Listed below are 9 crystals that contain phosphorus together with their density and mean nearest-neighbour distance, as calculated with GFN1-xTB in tblite 0.8.0. The mean atomic mass is not a result of the calculations. It follows directly from the chemical formula.

| crystal | structure | density (g/cm³) | mean atomic mass (u) | mean nearest-neighbour distance (Å) |
|---|---|---|---|---|
| GaB5PN5 | Amm2 | 2.79 | 18.7 | 1.513 |
| PdB3P3 | Amm2 | 3.35 | 33.1 | 1.849 |
| B2PN | P4/mmm | 3.32 | 16.7 | 1.984 |
| B2AsP | P-4m2 | 4.22 | 31.9 | 2.004 |
| Al3BP4 | P-43m | 2.35 | 27.0 | 2.237 |
| GaIn2BP4 | P-4m2 | 4.20 | 54.3 | 2.348 |
| AlGaInP3 | C222_1 | 3.64 | 50.7 | 2.425 |
| Ga4SbP3 | P-43m | 4.28 | 61.7 | 2.477 |
| In4AsP3 | Cc | 4.83 | 78.4 | 2.587 |

On the whole, the mean atomic mass is higher in crystals whose density is higher, although not in every case. One exception is B2PN: its density of 3.32 g/cm³ is higher than that of Al3BP4 (2.35 g/cm³), but its mean atomic mass, 16.7 u, is lower than the 27.0 u of Al3BP4.

Density is the mean atomic mass divided by the volume per atom. For Al3BP4 the heavier atoms are outweighed by the larger volume, 19.03 Å³ compared with 8.32 Å³ for B2PN, and so Al3BP4 is less dense. The same kind of deviation appears for B2AsP relative to AlGaInP3. Here B2AsP has the higher density, 4.22 g/cm³ against 3.64 g/cm³, and yet a mean atomic mass of 31.9 u, which is lower than the value of 50.7 u for AlGaInP3. Although the atoms of AlGaInP3 are heavier, it is the less dense of the two. The reason is that they take up more room: 23.14 Å³ per atom, against 12.53 Å³ for B2AsP. A useful split is between the 6 crystals that contain boron and the others. The mean density is 3.37 g/cm³ for the former and 4.25 g/cm³ for the latter. The density is highest for In4AsP3 (4.83 g/cm³) and lowest for Al3BP4 (2.35 g/cm³). Compare B2AsP and Ga4SbP3: the density is 4.22 g/cm³ and 4.28 g/cm³, nearly identical, whereas the mean atomic mass is 31.9 u and 61.7 u.